# Volume per atom, density and band gap of crystals that contain mercury

Calculations with MS2 in VASP give the volume per atom, density and band gap of the 7 crystals that contain mercury shown in the table.

```
crystal,volume per atom (Å³),density (g/cm³),band gap (eV)
YHg2 (P6/mmm),23.430,11.6,0.00
HgPb3Te4 (Pm-3m),31.908,8.7,0.00
Cd3Hg2Te5 (I-4m2),34.482,6.6,0.28
Cd3Hg2Se5 (I-4m2),28.910,6.5,0.15
CdHgSeS (Pmm2),27.322,6.4,0.20
CdHgS2 (P-4m2),25.720,6.1,0.52
Cd3Hg2S5 (I-4m2),25.671,5.8,0.61
```

Crystals with a higher density tend to have a smaller band gap. Compare Cd3Hg2Te5 and Cd3Hg2Se5: the density is 6.6 g/cm³ for Cd3Hg2Te5 and 6.5 g/cm³ for Cd3Hg2Se5, so Cd3Hg2Te5 has the higher density. Its band gap, however, is larger: 0.28 eV against 0.15 eV. The series Cd3Hg2S5 0.61 eV, Cd3Hg2Se5 0.15 eV, Cd3Hg2Te5 0.28 eV varies only one element down a group of the periodic table. The band gap does not move consistently in either direction.